Values of lattice parameter a and density for crystals of space group P-43m that contain sulfur

Here 11 crystals of space group P-43m that contain sulfur are listed with lattice parameter a and density. These values were calculated in SIESTA with AM05. Unlike the other columns, the mean atomic mass follows directly from the formula.

```
crystal,a (Å),mean atomic mass (u),density (g/cm³)
HgPb3S4,6.416,118.80,5.976
Zn4SeS3,5.478,54.58,4.411
Rb4MoS4,6.724,62.90,3.092
ZnCd3S4,5.743,66.36,4.654
Tl4MoS4,6.337,115.75,6.799
Cs4MoS4,6.997,83.98,3.663
NbCu3S4,5.475,51.47,4.167
Hg3PbS4,6.034,117.15,7.083
Zn3CdS4,5.520,54.60,4.312
Hg4SeS3,6.015,122.19,7.460
Zn4Se3S,5.624,66.31,4.951
```

At 7.460 g/cm³, Hg4SeS3 has the highest density in the table. At the other end stands Rb4MoS4, with 3.092 g/cm³. A higher density mostly goes with a higher mean atomic mass. This is a tendency, not a strict rule. Compare Zn4SeS3 with Cs4MoS4. The density of Zn4SeS3 is higher: 4.411 g/cm³ against 3.663 g/cm³. The mean atomic mass of Zn4SeS3 is lower: 54.58 u against 83.98 u. The volume per atom of Cs4MoS4 is 38.065 Å³. That of Zn4SeS3 is 20.549 Å³. This difference outweighs the heavier atoms of Cs4MoS4. As a result, Cs4MoS4 is the less dense crystal. In the table, 3 crystals contain mercury. Their mean density is 6.840 g/cm³, against 4.506 g/cm³ for the rest.